Computed Grüneisen parameter and Debye temperature in crystals of three elements

This table holds the Grüneisen parameter and Debye temperature of 13 crystals of three elements. All values were computed in VASP at the PBEsol level.

```
crystal      structure  Grüneisen parameter at 300 K  elastic Debye temperature (K)
MgCdTe2            R3m                           0.5                          168.9
InPS4              I-4                           0.6                          228.9
GaIn3Sb4         P-43m                           0.6                          204.9
KSnBi           P6_3mc                           1.2                          149.3
K4ZnAs2           R-3m                           1.2                          180.8
NaScS2            R-3m                           1.4                          442.6
Y3In2Ag          P-3m1                           1.5                          216.6
NaGaSe2           R-3m                           1.6                          281.6
ScAuGe    half-Heusler                           1.6                          278.3
Ti2RuMo         P4/mmm                           1.6                          429.2
Ti3RuOs2         P-3m1                           1.7                          452.3
Rb3NbO8          I-42m                           1.7                          249.6
LaScAs2         P4/mmm                           1.9                          322.5
```

The Debye temperature ranges from 149.3 K for KSnBi up to 452.3 K for Ti3RuOs2. The Grüneisen parameter and the Debye temperature tend to go together. A larger Grüneisen parameter usually comes with a higher Debye temperature. This does not hold for Rb3NbO8 against NaScS2. With 1.7 its Grüneisen parameter is larger than the 1.4 of NaScS2, but its Debye temperature is lower: 249.6 K compared with 442.6 K. Taking only the 3 crystals that contain scandium, the mean Debye temperature comes to 347.8 K, against 256.2 K for the remaining ones.